We report here the band gap and ionisation energy of 9 films that contain phosphorus, as calculated at the PBE level in VASP.

| crystal | crystal structure | film | band gap (eV) | ionisation energy (eV) |
|---|---|---|---|---|
| CaCuP(11-20) | P6_3/mmc | 6.1 Å | 0.50 | 4.14 |
| In2PN(110) | – | 8 Å, N at the surface | 0.21 | 4.83 |
| AlIn2As2P(11-20) | P3m1 | 8.4 Å | 1.22 | 5.17 |
| Al2GaAsP2(010) | Imm2 | 11.8 Å | 1.06 | 5.30 |
| Li3PSe4(100) | I-42m | 8.9 Å | 1.25 | 5.41 |
| Al2InP3(010) | – | 12 Å, P at the surface | 1.13 | 5.53 |
| GaBP2(11-20) | P3m1 | 3.5 Å | 1.28 | 5.57 |
| GaPSe4(100) | I-4 | 9.0 Å | 1.25 | 5.83 |
| LiPS3(110) | C2/m | 11.3 Å | 2.08 | 6.43 |

A higher ionisation energy is, on the whole, accompanied by a larger band gap. In2PN(110) and CaCuP(11-20) depart from this pattern: with 4.83 eV against 4.14 eV, In2PN(110) has the higher ionisation energy, yet its band gap of 0.21 eV is smaller than the 0.50 eV found for CaCuP(11-20). Values of the ionisation energy range from 4.14 eV for CaCuP(11-20) to 6.43 eV for LiPS3(110).